# Computed values for point defects in crystals that contain molybdenum: outward shift of the neighbours, gap between filled and empty levels and maximum shift of a host atom

This table collects the calculated outward shift of the neighbours, gap between filled and empty levels and maximum shift of a host atom of 10 point defects in crystals that contain molybdenum. All values come from r2SCAN+D3(BJ) calculations carried out in VASP.

| crystal | crystal structure | defect | mean outward shift of neighbours (Å) | gap between filled and empty levels (eV) | max. shift of a host atom (Å) |
|---|---|---|---|---|---|
| W2Mo2Se7S | P3m1 | S-on-W antisite (next to 3 S and 3 Se), cell of 36 atoms | 0.1 | 0.000 | 0.16 |
| WMo3Se4S4 | P3m1 | Mo vacancy (site 3 of 3), cell of 35 atoms | 0.0 | 0.000 | 0.20 |
| Mo4Te3SeS4 | P3m1 | Te vacancy (site 2 of 3), cell of 35 atoms | -0.1 | 0.038 | 0.11 |
| Mo4Te2Se3S3 | Pm | Se vacancy (site 2 of 3), cell of 23 atoms | -0.1 | 0.123 | 0.07 |
| MoSeS | P-3m1 | Se-on-Mo antisite, cell of 24 atoms | 0.1 | 0.127 | 0.19 |
| Mo2Se3S | P-6m2 | Se vacancy (site 1 of 3), cell of 35 atoms | 0.0 | 0.319 | 0.05 |
| WMo3S8 | Pmm2 | S vacancy (site 1 of 4), cell of 23 atoms | 0.0 | 0.455 | 0.05 |
| Mo2TeSeS2 | P3m1 | Te-on-S antisite (site 2 of 2), cell of 24 atoms | 0.1 | 0.521 | 0.08 |
| WMoSe2S2 | Cm | S vacancy (site 3 of 4), cell of 23 atoms | 0.0 | 0.599 | 0.07 |
| WMoSeS3 | P3m1 | S-on-Se antisite, cell of 24 atoms | 0.0 | 1.008 | 0.02 |

Where the maximum shift of a host atom is larger, the gap between filled and empty levels is generally smaller. Compare the Se-on-Mo antisite in MoSeS with the Te vacancy in Mo4Te3SeS4: the maximum shift of a host atom is 0.19 Å for the Se-on-Mo antisite in MoSeS and 0.11 Å for the Te vacancy in Mo4Te3SeS4, so larger for the Se-on-Mo antisite in MoSeS, whereas the gap between filled and empty levels of the Se-on-Mo antisite in MoSeS, 0.127 eV, is larger than that of the Te vacancy in Mo4Te3SeS4, 0.038 eV. Another exception is found for the Te-on-S antisite in Mo2TeSeS2 and the Se vacancy in Mo2Se3S. Of the two, the Te-on-S antisite in Mo2TeSeS2 has the larger maximum shift of a host atom, at 0.08 Å against 0.05 Å, but its gap between filled and empty levels (0.521 eV) is larger than that of the Se vacancy in Mo2Se3S (0.319 eV).